Computed density and volume per atom of crystals of three elements

We ran PBE calculations in the unnamed plane-wave code on 11 crystals of three elements, and the table shows the resulting density and volume per atom. The mean atomic mass is included for reference and is fixed by the formula, not by any calculation.

```
crystal    structure  density (g/cm³)  mean atomic mass (u)  volume per atom (Å³)
Cd2HgO3         R-3m              8.3                 78.90                  15.8
Zn2Sn5N        P-3m1              7.1                 92.29                  21.7
GaBiSe2       P4/mmm              7.0                109.16                  25.8
KHfO2           Pmmm              6.1                 62.40                  17.1
Sn2PbS3           Cm              5.7                 90.13                  26.2
Zn5CdO6        P-4m2              5.7                 44.61                  13.0
Cr2AlC         P-6m2              4.7                 35.75                  12.7
ZnBe2O3           Cc              4.3                 21.90                   8.5
Si5GeC6         C222              3.7                 23.76                  10.8
Zn4Al3Si9         P1              3.7                 37.20                  16.9
Ca2SeO        P4/mmm              3.5                 43.78                  21.0
```

- Crystals with a higher mean atomic mass mostly have a higher density as well, although the trend is not strict.
- Ca2SeO and ZnBe2O3 break the pattern: Ca2SeO has the higher mean atomic mass of the two (43.78 u versus 21.90 u), and still its density (3.5 g/cm³) is lower than that of ZnBe2O3 (4.3 g/cm³).
- Because density is the mean atomic mass over the volume per atom, the roomier packing of Ca2SeO (21.0 Å³ per atom, against 8.5 Å³ for ZnBe2O3) accounts for its lower density, even though its atoms are heavier.